## Calculated band gap and mean nearest-neighbour distance of crystals that contain selenium

For 7 crystals that contain selenium we calculated the band gap and mean nearest-neighbour distance with r2SCAN, using the unnamed plane-wave code. The results are collected in the table below. The mean atomic mass is not a calculated quantity but follows directly from the chemical formula.

\begin{tabular}{lrrr}
\hline
crystal & band gap (eV) & mean atomic mass (u) & mean nearest-neighbour distance (Å) \\
\hline
TiZnCu2Se2S2 (Aem2) & 0.00 & 58 & 2.30 \\
Ni3Se4 (C2/m) & 0.00 & 70 & 2.41 \\
PdSe (P4\_2/m) & 0.00 & 93 & 2.45 \\
Zn6TeSe5 (P3m1) & 1.00 & 76 & 2.47 \\
NbSe (NiAs type) & 0.00 & 86 & 2.64 \\
Hg3TeSe2 (P3m1) & 0.00 & 148 & 2.70 \\
GeSn4Te4Se (R3m) & 0.38 & 114 & 2.96 \\
\hline
\end{tabular}

GeSn4Te4Se shows the largest mean nearest-neighbour distance (2.96 Å) and TiZnCu2Se2S2 the smallest (2.30 Å). Crystals with a larger mean nearest-neighbour distance generally have a higher mean atomic mass as well. Zn6TeSe5 and PdSe depart from this pattern: with 2.47 Å against 2.45 Å, Zn6TeSe5 has the larger mean nearest-neighbour distance, yet its mean atomic mass of 76 u is lower than the 93 u found for PdSe.